The minimum optical phonon frequency and minimum direct gap shown in the table for 13 crystals that contain oxygen are not measured but computed, using r2SCAN as implemented in the unnamed plane-wave code. Unlike the other columns, the mean atomic mass is not computed from the calculations. It is fixed by the formula alone.

```
crystal           structure  min. optical phonon at Γ (cm⁻¹)  minimum direct gap (eV)  mean atomic mass (u)
ScAl3O6                  R3                              246                     5.87                 22.19
WTeO6                   R-3                              182                     2.89                 50.93
SiGeO4                 Pmmm                              169                     3.95                 27.45
LaAlO3     cubic perovskite                              157                     4.14                 42.78
CaMgSi2O6              C2/c                              114                     5.96                 21.65
LaScO3                 Pnma                               92                     4.50                 46.37
Ba2TiSiO6             Fm-3m                               85                     2.61                 44.66
CdSnO3                  R32                               82                     1.31                 55.82
CaTi2PbO6              P4mm                               57                     3.24                 43.90
NbInPb2O6              Amm2                               48                     3.38                 71.81
KBi4IO6              P6/mmm                              −63                     2.53                 91.49
SrTi2PbO6              P4mm                              −72                     2.86                 48.65
SrSn2PbO6             Fm-3m                             −169                     2.24                 62.82
```

As a tendency, the crystals whose minimum direct gap is larger show a lower mean atomic mass, even if a few do not fit. Compare NbInPb2O6 with Ba2TiSiO6: NbInPb2O6 has the larger minimum direct gap, 3.38 eV against 2.61 eV, while its mean atomic mass of 71.81 u is higher than the 44.66 u of Ba2TiSiO6. Likewise, LaScO3 has a larger minimum direct gap than SiGeO4, at 4.50 eV compared with 3.95 eV, and yet the mean atomic mass of LaScO3 (46.37 u) is higher than that of SiGeO4 (27.45 u). The minimum direct gap ranges from 1.31 eV for CdSnO3 up to 5.96 eV for CaMgSi2O6, so these two crystals mark the smallest and the largest minimum direct gap in the table.

The table lists phonon frequencies, and any negative value among them denotes an imaginary frequency. When such a value appears, the structure is not stable in the form considered.